Calculated net spin moment per atom and formation energy are given here for 8 crystals that contain hafnium. The method is PBEsol, and the program is Quantum ESPRESSO. The column of mean atomic mass needs no calculation. The formula fixes it.

| crystal | net moment per atom (μB) | mean atomic mass (u) | formation energy (eV/atom) |
|---|---|---|---|
| Hf4Cr3N7 (C2/m) | 0.5 | 69.14 | -1.35 |
| Hf3Cr2N5 (R-3m) | 0.4 | 70.95 | -1.40 |
| HfV2MoO8 (P2) | 0.3 | 42.03 | -2.51 |
| HfV2WO8 (Pmmm) | 0.3 | 49.35 | -2.52 |
| HfTiVWO8 (Pm) | 0.2 | 49.09 | -2.61 |
| HfTi2WO8 (Imm2) | 0.1 | 48.84 | -2.89 |
| ZrHfTiNbO8 (Pm) | 0.1 | 44.87 | -3.18 |
| Zr6HfMoO16 (I222) | 0.1 | 44.91 | -3.26 |

The table shows a tendency. As the net spin moment per atom grows, the formation energy mostly grows as well.